**Worked example: mean nearest-neighbour distance, density and band gap of crystals that contain sodium**

Here are 10 crystals that contain sodium together with their mean nearest-neighbour distance, density and band gap. These values are calculated, not measured: the method is revPBE, and the program is GPAW. Unlike the other columns, the mean atomic mass was not calculated with the method above but worked out from the formula.

```
crystal         structure  mean nearest-neighbour distance (Å)  density (g/cm³)  mean atomic mass (u)  band gap (eV)
K2NaYF6             Fm-3m                               2.4021            2.721                    30            6.4
NaMgAs             P4/nmm                               2.8302            2.806                    41            1.0
NaBeAs           P6_3/mmc                               2.5541            2.991                    36            1.3
NaGaF4              I-4m2                               1.9793            3.117                    28            4.4
NaLiMg2Pd2H6        P-3m1                               1.8784            3.342                    25            0.0
NaNbO3               Amm2                               2.0072            4.185                    33            2.4
NaSnN              P6_3mc                               2.3365            4.682                    52            0.9
NaAgO              P4/mmm                               2.2150            4.752                    49            0.0
NaCoO2               R-3m                               2.0705            4.753                    28            0.9
NaAu2         cubic Laves                               3.0068           10.650                   139            0.0
```

Now compare mean nearest-neighbour distance with mean atomic mass. On the whole, the crystals with a larger mean nearest-neighbour distance are also the ones whose mean atomic mass is higher. An exception appears with K2NaYF6 and NaAgO. Although K2NaYF6 has the larger mean nearest-neighbour distance (2.4021 Å against 2.2150 Å), its mean atomic mass of 30 u is lower than the 49 u of NaAgO. If we sort by mean nearest-neighbour distance, NaAu2 comes out on top with 3.0068 Å and NaLiMg2Pd2H6 ends up last with 1.8784 Å.